Point defects in crystals that contain copper: defect formation energy and density of states near the Fermi level

For 9 point defects in crystals that contain copper, the defect formation energy and density of states near the Fermi level were calculated with PBE in Quantum ESPRESSO. The values are given below.

| crystal | crystal structure | defect | defect formation energy (eV) | DOS within 0.4 eV of the Fermi level (states/eV per atom) |
|---|---|---|---|---|
| Al3CuPt | P3m1 | Cu-on-Pt antisite, cell of 30 atoms | 2.1 | 0.231 |
| AlCuPt2 | P4/mmm | Cu vacancy, cell of 31 atoms | 1.2 | 0.273 |
| Al3Cu2 | P-3m1 | C interstitial, cell of 31 atoms | 2.1 | 0.290 |
| AlCu | R-3m | Al-on-Cu antisite, cell of 32 atoms | 0.0 | 0.321 |
| Al7Cu | R-3m | Al-on-Cu antisite, cell of 32 atoms | 0.0 | 0.356 |
| Al4CuIr | I422 | Ir-on-Cu antisite, cell of 24 atoms | −0.8 | 0.398 |
| YCu4Au | F-43m | Y-on-Cu antisite, cell of 24 atoms | 1.3 | 0.399 |
| Al2CoCu | P4/mmm | Cu-on-Al antisite, cell of 32 atoms | 0.9 | 0.433 |
| TiCu | P4/nmm | Ti vacancy, cell of 31 atoms | 2.8 | 0.731 |

In this set, the defect formation energy and the density of states near the Fermi level appear unrelated. Defect formation energy: maximum for the Ti vacancy in TiCu (2.8 eV), minimum for the Ir-on-Cu antisite in Al4CuIr (−0.8 eV). All defects were taken as neutral. Their energies refer to atoms exchanged with the pure elements.